For 10 crystals that contain tin, I calculated Young's modulus and elastic constant C44 with PET-OMat-S in UPET, and the table collects them. Mean atomic mass in the table comes from the formula, not from the calculations.

```
crystal	structure	Young's modulus (GPa)	C44 (GPa)	mean atomic mass (u)
Pd3Sn7	Im-3m	25.51	7.83	115.0
Mn2CoCuSn2	P-6m2	40.86	23.91	78.3
Sn2TeSe	R-3m	48.31	36.11	111.0
CdSn3Te4	Pm-3m	53.55	12.89	122.4
SiSn4	R-3m	57.52	20.34	100.6
NbSnPbC	P3m1	68.71	25.28	107.7
Ni7Sn4	P-6m2	121.46	32.23	80.5
BaFe2SnO6	P4/mmm	139.34	67.31	46.4
TaIrSn	half-Heusler	183.47	68.28	164.0
Ti2SnB	P6_3/mmc	188.50	81.72	56.3
```

By and large, the Young's modulus is higher for crystals whose elastic constant C44 is higher. Mn2CoCuSn2 goes against this: its elastic constant C44 is higher than that of CdSn3Te4 (23.91 GPa against 12.89 GPa), yet its Young's modulus is lower, 40.86 GPa against 53.55 GPa. The highest elastic constant C44 in the table belongs to Ti2SnB at 81.72 GPa, and the lowest to Pd3Sn7 at 7.83 GPa.